For 6 crystals that contain tungsten, the band gap and effective electron mass were computed at the r2SCAN level in VASP 6.6.1 and are listed here. The crystal structures had been relaxed with PBE before these calculations.

```
crystal,band gap (eV),electron mass (mₑ)
MgCdWMoO8 (P2),3.00,2.065
HfWO5 (Pmm2),0.30,1.091
Li2CuW2O8 (P-1),1.24,1.223
CaMgWMoO8 (I-4),3.54,2.056
WSe3 (P4/ncc),0.65,0.692
HfWO5 (Pmn2_1),1.21,0.767
```

The largest effective electron mass in the table was found for MgCdWMoO8, at 2.065 mₑ. The smallest effective electron mass was that of WSe3, at 0.692 mₑ. There was a general trend in the table for the effective electron mass to be larger when the band gap was larger. Comparing CaMgWMoO8 with MgCdWMoO8 gave an exception. CaMgWMoO8 had a larger band gap, 3.54 eV against 3.00 eV, and still an effective electron mass that was smaller, 2.056 mₑ against 2.065 mₑ.